We ran HISS calculations in the unnamed code for 12 crystals of three elements. The table shows the resulting longitudinal speed of sound, mean nearest-neighbour distance, Young's modulus and Poisson's ratio.

| crystal | longitudinal speed of sound (km/s) | mean nearest-neighbour distance (Å) | Young's modulus (GPa) | Poisson's ratio |
|---|---|---|---|---|
| B4AsP3 (Cm) | 10.58 | 1.959 | 396.80 | 0.12 |
| BaMgAl3 (I-4m2) | 5.63 | 2.899 | 93.91 | 0.18 |
| BaMgGa3 (I-4m2) | 4.33 | 2.837 | 89.79 | 0.18 |
| Ti2VC3 (Immm) | 10.83 | 2.093 | 568.85 | 0.20 |
| Mg2Sc6O (Fm-3m) | 6.60 | 2.445 | 112.45 | 0.22 |
| Y3AlO (Pm-3m) | 5.83 | 2.552 | 140.92 | 0.24 |
| Y3GaO (Pm-3m) | 5.34 | 2.535 | 133.08 | 0.26 |
| VSnO4 (Cmmm) | 8.54 | 1.926 | 342.41 | 0.29 |
| LiGaSe2 (I-42d) | 4.08 | 2.434 | 54.14 | 0.29 |
| HfSnO4 (Cmmm) | 6.86 | 2.054 | 292.24 | 0.29 |
| Y2C3N6 (C2/m) | 7.10 | 1.413 | 131.24 | 0.31 |
| Zn2SeO (P-4m2) | 5.12 | 2.170 | 100.51 | 0.33 |

BaMgAl3 has the largest mean nearest-neighbour distance here (2.899 Å). Y2C3N6 has the smallest (1.413 Å). Crystals with a higher longitudinal speed of sound mostly have a smaller mean nearest-neighbour distance. An example against the trend: BaMgAl3 has a longitudinal speed of sound of 5.63 km/s, LiGaSe2 one of 4.08 km/s. The mean nearest-neighbour distance of BaMgAl3 is 2.899 Å, which is larger than 2.434 Å for LiGaSe2.